### The Poisson's ratio, Young's modulus, band gap and bulk modulus of crystals that contain germanium

The table collects calculated Poisson's ratio, Young's modulus, band gap and bulk modulus for 16 crystals that contain germanium. The method was rVV10, and the unnamed program.

| crystal | Poisson's ratio | Young's modulus (GPa) | band gap (eV) | bulk modulus (GPa) |
|---|---|---|---|---|
| Ge4SeS3 (R3m) | 0.2631 | 56.7 | 0.52 | 40 |
| GeTe (Pnma) | 0.1795 | 52.9 | 0.64 | 28 |
| GeSnO2 (P4mm) | 0.2963 | 52.2 | 0.94 | 43 |
| Si3GeS8 (I-42m) | 0.2722 | 49.9 | 0.96 | 36 |
| GeSeS (P2/m) | 0.2948 | 47.4 | 0.00 | 38 |
| SiGe3S8 (I-42m) | 0.2819 | 46.0 | 0.75 | 35 |
| Ge7SnTe4 (Cm) | 0.2908 | 44.9 | 0.00 | 36 |
| Ge4TeSe3 (R-3m) | 0.2476 | 43.8 | 0.00 | 29 |
| Ge2SeS (P2_1/c) | 0.2635 | 41.0 | 1.08 | 29 |
| GePbSe2 (R3m) | 0.2739 | 38.9 | 0.32 | 29 |
| Ge3Sn5Te4 (Cm) | 0.3065 | 37.7 | 0.00 | 32 |
| GePb3Se4 (Pm) | 0.2865 | 34.6 | 0.27 | 27 |
| Pd2SiGeS6 (Cm) | 0.3114 | 34.3 | 1.04 | 30 |
| GePb3Se4 (R-3m) | 0.2896 | 34.0 | 0.00 | 27 |
| GeI2 (R-3m) | 0.3002 | 23.0 | 1.86 | 19 |
| Ge3SnI8 (R-3m) | 0.3012 | 22.4 | 1.68 | 19 |

Averaged over the 4 crystals that contain tellurium, the band gap is 0.16 eV. Over the remaining crystals it is 0.79 eV. There is no obvious connection here between bulk modulus and band gap.